Comparing maximum zone-centre phonon frequency without LO shift, mean nearest-neighbour distance, transverse speed of sound and Poisson's ratio across crystals that contain nitrogen

We use UPET 0.3.1 with PET-OMat-S to calculate the maximum zone-centre phonon frequency without LO shift, mean nearest-neighbour distance, transverse speed of sound and Poisson's ratio of 20 crystals that contain nitrogen. The table shows the results.

| crystal | max. phonon at Γ, no LO shift (cm⁻¹) | mean nearest-neighbour distance (Å) | transverse speed of sound (km/s) | Poisson's ratio |
|---|---|---|---|---|
| Zn2SiGeN4 (Pc) | 839 | 1.8466 | 4.4 | 0.25 |
| Zr3Sn3N8 (R-3m) | 749 | 2.1291 | 3.6 | 0.29 |
| RuWN (P4/nmm) | 681 | 2.3024 | 3.1 | 0.31 |
| Ti2MoCN2 (P3m1) | 644 | 2.1170 | 4.5 | 0.29 |
| VMoN2 (Imm2) | 640 | 2.1233 | 5.2 | 0.26 |
| Sc2GaN3 (I4/mmm) | 639 | 2.1652 | 5.1 | 0.22 |
| YSc4AlN6 (Cm) | 626 | 2.2122 | 5.2 | 0.23 |
| Y2ScAl2N5 (C2/m) | 620 | 2.1021 | 4.3 | 0.26 |
| Hf2TiCN2 (P-3m1) | 619 | 2.2332 | 3.9 | 0.23 |
| VMoN2 (P312) | 612 | 2.1093 | 5.4 | 0.22 |
| ZrHfTi2N4 (P4/mmm) | 588 | 2.1988 | 4.1 | 0.27 |
| TaCr2WN2 (P4mm) | 577 | 2.0819 | 3.4 | 0.29 |
| Nb3V2N5 (I4/mmm) | 559 | 2.1306 | 4.2 | 0.30 |
| YInN2 (Cm) | 546 | 2.3627 | 3.5 | 0.27 |
| ZrVN2 (P4/mmm) | 545 | 2.1976 | 4.5 | 0.26 |
| SmTi2AlN (P4/mmm) | 544 | 2.3482 | 3.3 | 0.28 |
| ZrHf2Ti2N5 (R3m) | 542 | 2.2048 | 3.9 | 0.26 |
| Hf3Nb2N5 (R-3m) | 530 | 2.2401 | 3.3 | 0.30 |
| ZrHf2TaN4 (Cmmm) | 520 | 2.2400 | 3.1 | 0.31 |
| W5Mo2N7 (P-6m2) | 473 | 2.1878 | 3.1 | 0.33 |

The mean transverse speed of sound is 3.2 km/s for the 3 crystals that contain tungsten, compared with 4.2 km/s for the rest of the table. The Poisson's ratio and the transverse speed of sound mostly move in opposite directions: a higher Poisson's ratio usually comes with a lower transverse speed of sound. Compared with Hf2TiCN2, Ti2MoCN2 goes against the trend. It has a higher Poisson's ratio, 0.29 instead of 0.23, and still its transverse speed of sound of 4.5 km/s is higher than the 3.9 km/s of Hf2TiCN2. Likewise, Nb3V2N5 does not follow the tendency when we compare it with YInN2. Its Poisson's ratio is higher, 0.30 against 0.27, but its transverse speed of sound is higher, 4.2 km/s against 3.5 km/s.